The following table holds the density, mean nearest-neighbour distance and minimum optical phonon frequency of 9 crystals that contain copper. All values come from calculations with r2SCAN in the unnamed plane-wave code.

| crystal | structure | density (g/cm³) | mean nearest-neighbour distance (Å) | min. optical phonon at Γ (cm⁻¹) |
|---|---|---|---|---|
| NiCu2 | fluorite | 7.810 | 2.34 | 185 |
| CuPt | R-3m | 15.775 | 2.65 | 112 |
| GaCuS2 | I-42d | 4.408 | 2.29 | 84 |
| NaCuH2S2 | C2 | 2.178 | 1.73 | 83 |
| AlIn2Cu3O6 | C2/m | 6.098 | 1.90 | 59 |
| In2Cu | CdI2 type | 7.898 | 2.71 | 58 |
| Cu2Au | cubic Laves | 13.323 | 2.57 | 58 |
| ZnCu2GeTe4 | I-42m | 5.918 | 2.58 | 55 |
| InCuO2 | P6_3/mmc | 6.388 | 1.92 | 37 |

The largest value of the density belongs to CuPt (15.775 g/cm³) and the smallest to NaCuH2S2 (2.178 g/cm³). In most cases a higher density comes with a larger mean nearest-neighbour distance. NiCu2 departs from this tendency. Its density is higher than that of ZnCu2GeTe4 (7.810 g/cm³ against 5.918 g/cm³), but its mean nearest-neighbour distance is smaller (2.34 Å against 2.58 Å).